# Mean nearest-neighbour distance, net spin moment per atom, surface energy and work function across films with (11-20) faces

For 7 films with (11-20) faces, mean nearest-neighbour distance, net spin moment per atom, surface energy and work function were calculated with PBEsol in the unnamed plane-wave code and are tabulated below.

```
crystal,crystal structure,film,mean nearest-neighbour distance (Å),net moment per atom (μB),surface energy (J/m²),work function (eV)
EuZn2P2(11-20),P-3m1,8.0 Å,2.47,1.4,0.9,3.217
MnCoSn(11-20),P6_3/mmc,6.4 Å,2.54,1.3,1.6,4.579
CoPd(11-20),WC type,6.6 Å,2.42,1.1,2.1,4.674
Ti2Al3Co3(11-20),R3m,6.9 Å,2.46,0.5,1.5,3.905
NaCrS2(11-20),R-3m,5.3 Å,2.39,0.5,0.8,3.817
CoCu2Ag(11-20),P-6m2,7.8 Å,2.43,0.4,1.5,4.418
ZrCrCN(11-20),P3m1,4.5 Å,1.99,0.1,2.0,3.438
```

Where the mean nearest-neighbour distance is larger, the net spin moment per atom is usually larger too. The trend does not hold for Ti2Al3Co3(11-20) and CoPd(11-20): with a larger mean nearest-neighbour distance (2.46 Å against 2.42 Å), Ti2Al3Co3(11-20) has a smaller net spin moment per atom (0.5 μB against 1.1 μB). Despite similar mean nearest-neighbour distances, 2.42 Å and 2.43 Å, the net spin moment per atom of CoPd(11-20) (1.1 μB) differs clearly from that of CoCu2Ag(11-20) (0.4 μB).